Calculations with PBE in Quantum ESPRESSO gave volume per atom, density of states near the Fermi level and density for 15 crystals that contain mercury. The results are listed below.

| crystal | volume per atom (Å³) | DOS within 0.2 eV of the Fermi level (states/eV per atom) | density (g/cm³) |
|---|---|---|---|
| Hg2BiCl (R3m) | 38.2 | 0.202 | 7.02 |
| Hg3Bi2 (Pn-3m) | 35.8 | 0.621 | 9.45 |
| Hg2BiBr (P3m1) | 34.6 | 0.409 | 8.28 |
| HgPb2TeS2 (I4mm) | 29.8 | 0.328 | 7.50 |
| Mn2Hg2Te3Se (P3m1) | 29.0 | 0.379 | 6.95 |
| HgPb (R-3m) | 28.9 | 0.470 | 11.72 |
| CdHg (R-3m) | 24.7 | 0.354 | 10.50 |
| SrHg2Si2 (Imm2) | 23.9 | 0.306 | 7.59 |
| Li2HgBi (F-43m) | 23.2 | 0.605 | 7.58 |
| MgTiHg6 (P-6m2) | 21.7 | 0.660 | 12.21 |
| LiHg (WC type) | 20.6 | 0.431 | 8.35 |
| TiHgPt2 (Heusler) | 16.9 | 0.704 | 15.66 |
| HgIr3N (Pm-3m) | 14.4 | 0.854 | 18.27 |
| HgRu3C (Pm-3m) | 13.8 | 1.279 | 12.42 |
| TaHgO3 (cubic perovskite) | 13.2 | 0.311 | 10.82 |

Where the density is higher, the density of states near the Fermi level is mostly higher too. TaHgO3 and Li2HgBi break the trend. The density is higher for TaHgO3 (10.82 g/cm³) than for Li2HgBi (7.58 g/cm³). The density of states near the Fermi level is lower for TaHgO3 (0.311 states/eV per atom) than for Li2HgBi (0.605 states/eV per atom). MgTiHg6 and HgRu3C almost match in density (12.21 g/cm³, 12.42 g/cm³). In density of states near the Fermi level they differ clearly (0.660 states/eV per atom, 1.279 states/eV per atom). HgRu3C has the highest density of states near the Fermi level in the table, 1.279 states/eV per atom. The lowest density of states near the Fermi level belongs to Hg2BiCl, with 0.202 states/eV per atom.